**Crystals of space group I4/mmm: minimum direct gaps**

These are calculated values, not measured ones: minimum direct gaps for 7 crystals of space group I4/mmm, computed with PBEsol0 using the unnamed plane-wave code. The crystal structures were relaxed with PBEsol beforehand, and these calculations use those geometries. The mean atomic mass column needs no calculation, since it is fixed by the formula.

| crystal | mean atomic mass (u) | minimum direct gap (eV) |
|---|---|---|
| Li5BrCl4 | 25.6 | 8.0 |
| Na5BrCl4 | 33.7 | 6.6 |
| Cu5BrCl4 | 53.9 | 4.3 |
| Ta2O5 | 63.1 | 3.8 |
| Ba3In2O6 | 67.1 | 3.5 |
| Ag5BrCl4 | 76.1 | 4.4 |
| Au5BrCl4 | 120.7 | 2.8 |

Li5BrCl4 has the largest minimum direct gap in the table at 8.0 eV, and Au5BrCl4 the smallest minimum direct gap at 2.8 eV. There is a tendency for the minimum direct gap to be smaller where the mean atomic mass is higher. The trend breaks for Ag5BrCl4 and Ta2O5. Although Ag5BrCl4 has the higher mean atomic mass of the two (76.1 u and 63.1 u), its minimum direct gap is larger, at 4.4 eV against 3.8 eV. Replacing one element by the next one down its group changes the minimum direct gap without a consistent direction: Cu5BrCl4 4.3 eV, Ag5BrCl4 4.4 eV, Au5BrCl4 2.8 eV.